Electron affinity and surface energy of films with (0001) faces

The table lists the electron affinity and surface energy of 12 films with (0001) faces, calculated with r2SCAN in GPAW.

| crystal | crystal structure | film | electron affinity (eV) | surface energy (J/m²) |
|---|---|---|---|---|
| MgSiO3(0001) | R-3 | 4.6 Å | 0.85 | 1.27 |
| BeF2(0001) | P3_121 | 10.6 Å | 2.24 | 0.93 |
| HfC(0001) | P6_3/mmc | 4.6 Å | 2.72 | 1.69 |
| Ge3N4(0001) | P6_3/m | 7.7 Å | 5.01 | 2.31 |
| Te(0001) | P3_121 | 6.0 Å | 5.52 | 0.29 |
| Lu2S3(0001) | R-3c | 6.0 Å | 2.55 | 1.02 |
| In2O3(0001) | R-3c | 9.8 Å | 4.62 | 1.34 |
| GaAs(0001) | R-3m | 6.7 Å | 3.65 | 0.76 |
| SnO2(0001) | P3_221 | 6.3 Å | 6.13 | 1.06 |
| Na3Sb(0001) | P6_3/mmc | 19.1 Å | 1.87 | 0.29 |
| GeO2(0001) | P3_221 | 7.6 Å | 5.16 | 1.00 |
| SiO2(0001) | P3_221 | 7.3 Å | 4.35 | 2.53 |

Sorting by the electron affinity leaves the surface energy without any clear pattern.